Listed are 11 crystals of space group P-6m2 that contain cobalt with their maximum atomic spin moment and formation energy, as calculated in VASP 6.6.1 with PBE.

| crystal | max. spin moment of an atom (μB) | formation energy (eV/atom) |
|---|---|---|
| SrCo3Rh3As4 | 0.27 | −0.431 |
| TiCo6SiGe5 | 0.09 | −0.340 |
| TaNbCo4 | 0.77 | −0.190 |
| TaNbCo12Mo2 | 0.43 | −0.139 |
| TiCo4Mo | 1.02 | −0.134 |
| AlCo4Ge | 1.06 | −0.133 |
| Sr4In13Co9 | 1.10 | 0.007 |
| CoNiPd | 1.95 | 0.102 |
| Co5CuRu | 1.66 | 0.108 |
| ZnCo4Pb | 1.65 | 0.405 |
| InCo4Bi | 1.44 | 0.409 |

A tendency showed between formation energy and maximum atomic spin moment: the two mostly rose together. Against this tendency, InCo4Bi had a higher formation energy than CoNiPd (0.409 eV/atom and 0.102 eV/atom) but a smaller maximum atomic spin moment (1.44 μB and 1.95 μB). At the top of the range in formation energy stood InCo4Bi with 0.409 eV/atom, and at the bottom SrCo3Rh3As4 with −0.431 eV/atom. These results say nothing about whether each crystal can be made. Some of them exist only on paper.